# Calculated maximum zone-centre phonon frequency without LO shift and density of crystals that contain hafnium

For 6 crystals that contain hafnium we tabulate the maximum zone-centre phonon frequency without LO shift and density. These are computed results, obtained with MACE-MPA-0+D3(BJ) using MACE 0.3.16. The mean atomic mass in the table is not a calculated result. It follows directly from the chemical formula.

<table>
<tr><th>crystal</th><th>max. phonon at Γ, no LO shift (cm⁻¹)</th><th>density (g/cm³)</th><th>mean atomic mass (u)</th></tr>
<tr><td>NaScHf2O6 (Amm2)</td><td>824</td><td>6.4</td><td>52</td></tr>
<tr><td>MgZrHfPbO6 (I-4)</td><td>805</td><td>7.6</td><td>60</td></tr>
<tr><td>Sr2ZrHfO6 (Amm2)</td><td>804</td><td>6.3</td><td>54</td></tr>
<tr><td>Sr2ZrHfO6 (I4/m)</td><td>793</td><td>6.4</td><td>54</td></tr>
<tr><td>BaSrHf2O6 (Imm2)</td><td>786</td><td>7.9</td><td>68</td></tr>
<tr><td>HfS3 (P2_1/m)</td><td>482</td><td>5.8</td><td>69</td></tr>
</table>

The highest maximum zone-centre phonon frequency without LO shift in the table belongs to NaScHf2O6, at 824 cm⁻¹, and the lowest to HfS3, at 482 cm⁻¹. There is a tendency, rather than a strict rule, for a higher mean atomic mass to accompany a lower maximum zone-centre phonon frequency without LO shift. One case running against this is MgZrHfPbO6, whose mean atomic mass (60 u) exceeds that of Sr2ZrHfO6 (I4/m) (54 u) while its maximum zone-centre phonon frequency without LO shift (805 cm⁻¹) is higher than that of Sr2ZrHfO6 (I4/m) (793 cm⁻¹).